# Crystals that contain tin: band gaps

Values of band gaps for 11 crystals that contain tin. They were calculated in ABINIT with PBE. Structures were relaxed with PBEsol before these calculations. Mean atomic mass does not depend on the calculations. The formula fixes it.

| crystal | band gap (eV) | mean atomic mass (u) |
|---|---|---|
| Si4SnC5 (I-4m2) | 1.1 | 29.11 |
| Ti2SnPbO6 (Fm-3m) | 1.3 | 51.76 |
| Ba2TiSnO6 (Pmm2) | 2.1 | 53.72 |
| TiSn3S8 (R-3m) | 0.5 | 55.04 |
| SnC (P3m1) | 0.0 | 65.36 |
| SnC (wurtzite) | 1.0 | 65.36 |
| CsTlSn2Cl6 (P4/mmm) | 0.7 | 78.74 |
| AgSnB (P6_3/mmc) | 0.0 | 79.13 |
| Sr3Al2Sn2 (Immm) | 0.0 | 79.18 |
| LiAg2Sn (Heusler) | 0.0 | 85.35 |
| CuAg5Sn2 (Pmm2) | 0.0 | 105.04 |

Mean band gap: 1.3 eV for the 3 crystals that contain titanium, 0.3 eV for the rest. Mean atomic mass and band gap tend to move in opposite directions. Where the mean atomic mass is higher, the band gap is mostly smaller. Compare Ba2TiSnO6 with Si4SnC5. Ba2TiSnO6 has the higher mean atomic mass (53.72 u against 29.11 u), but its band gap is larger (2.1 eV against 1.1 eV).